The table below lists formation energy and volume per atom for 6 crystals that contain mercury, all calculated with MS-B86bl in VASP 6.6.1.

| crystal | structure | formation energy (eV/atom) | volume per atom (Å³) |
|---|---|---|---|
| HgPb3S4 | P-43m | -0.185 | 33.969 |
| Hg3Te2Se | Imm2 | -0.202 | 33.520 |
| Hg3PbS4 | P-43m | -0.095 | 28.860 |
| CdHgSeS | P3m1 | -0.324 | 28.035 |
| ZnHgSeS | P3m1 | -0.360 | 24.822 |
| MgHg2O3 | P3m1 | -0.822 | 15.919 |

Mostly, the crystals with a higher formation energy also show a larger volume per atom. Compare Hg3PbS4 with HgPb3S4: Hg3PbS4 has the higher formation energy, -0.095 eV/atom against -0.185 eV/atom, while its volume per atom of 28.860 Å³ is smaller than the 33.969 Å³ of HgPb3S4. The highest formation energy in the table belongs to Hg3PbS4 at -0.095 eV/atom, and the lowest to MgHg2O3 at -0.822 eV/atom.